# Calculated formation energy, longitudinal speed of sound and Debye temperature for crystals that contain platinum

The table lists the formation energy, longitudinal speed of sound and Debye temperature of 7 crystals that contain platinum, calculated with PET-OMAD-S in UPET 0.3.1.

```
crystal	structure	formation energy (eV/atom)	longitudinal speed of sound (km/s)	elastic Debye temperature (K)
InPt3	Cu3Au type	-0.369	3.9	244
GaInPt	half-Heusler	-0.465	3.5	177
Al3PtRh2	Cmmm	-1.050	5.6	415
LaZnGaPt	R3m	-0.740	3.5	181
Cd8Cu3Pt	Pm-3m	0.049	3.3	162
TiPtSi2	Pmn2_1	-0.649	5.2	346
TaPtSi2	P4/mmm	-0.513	4.7	292
```

In general, a higher Debye temperature goes with a lower formation energy in this table. One exception is TaPtSi2 compared with LaZnGaPt. Its Debye temperature of 292 K exceeds the 181 K of LaZnGaPt, while its formation energy of -0.513 eV/atom is higher than the -0.740 eV/atom of LaZnGaPt. Cd8Cu3Pt shows the highest formation energy in the table (0.049 eV/atom). The lowest formation energy belongs to Al3PtRh2 (-1.050 eV/atom).